Density of states near the Fermi level and work function calculated for films that contain germanium

Here the density of states near the Fermi level and work function of 11 films that contain germanium are shown. Each value was calculated in CP2K, with LDA as the method. The structures were not relaxed in these calculations. They had already been relaxed with PBEsol.

```json
[
  {"crystal": "Si3GeC2(100)", "crystal structure": "I-4m2", "film": "4.9 Å", "DOS within 0.2 eV of the Fermi level (states/eV per atom)": 0.3, "work function (eV)": 5.0},
  {"crystal": "Ni2SiGe(010)", "crystal structure": "Pmc2_1", "film": "16.9 Å", "DOS within 0.2 eV of the Fermi level (states/eV per atom)": 0.4, "work function (eV)": 4.5},
  {"crystal": "TiSiGe(100)", "crystal structure": "Fdd2", "film": "4.9 Å", "DOS within 0.2 eV of the Fermi level (states/eV per atom)": 0.5, "work function (eV)": 4.9},
  {"crystal": "TiVSi2Ge2(100)", "crystal structure": "C2", "film": "4.2 Å", "DOS within 0.2 eV of the Fermi level (states/eV per atom)": 0.6, "work function (eV)": 4.6},
  {"crystal": "MnNi2Ge(110)", "crystal structure": "Heusler", "film": "8.1 Å", "DOS within 0.2 eV of the Fermi level (states/eV per atom)": 0.6, "work function (eV)": 4.5},
  {"crystal": "MoGe2(100)", "crystal structure": "Pnma", "film": "6.3 Å", "DOS within 0.2 eV of the Fermi level (states/eV per atom)": 0.7, "work function (eV)": 4.9},
  {"crystal": "NiGe(100)", "crystal structure": "Pnma", "film": "5.3 Å", "DOS within 0.2 eV of the Fermi level (states/eV per atom)": 0.7, "work function (eV)": 4.4},
  {"crystal": "TiGe2(100)", "crystal structure": "Fddd", "film": "5.0 Å", "DOS within 0.2 eV of the Fermi level (states/eV per atom)": 0.7, "work function (eV)": 4.0},
  {"crystal": "Fe5Si2Ge3(10-10)", "crystal structure": "–", "film": "7 Å, Si at the surface", "DOS within 0.2 eV of the Fermi level (states/eV per atom)": 0.7, "work function (eV)": 4.8},
  {"crystal": "LaTiGe2(001)", "crystal structure": "Cmcm", "film": "10.4 Å", "DOS within 0.2 eV of the Fermi level (states/eV per atom)": 1.0, "work function (eV)": 3.6},
  {"crystal": "YTiGe(100)", "crystal structure": "P4/nmm", "film": "6.0 Å", "DOS within 0.2 eV of the Fermi level (states/eV per atom)": 1.5, "work function (eV)": 3.7}
]
```

As a rule, crystals with a larger work function are seen to have a lower density of states near the Fermi level, although there are exceptions. Not all crystals follow the trend, as MoGe2(100) and Ni2SiGe(010) show. The work function is larger for MoGe2(100) (4.9 eV versus 4.5 eV), but the density of states near the Fermi level of MoGe2(100), 0.7 states/eV per atom, is higher than that of Ni2SiGe(010), 0.4 states/eV per atom. When the mean work function is taken separately, 4.8 eV is obtained for the 5 crystals that contain silicon and 4.2 eV for the others.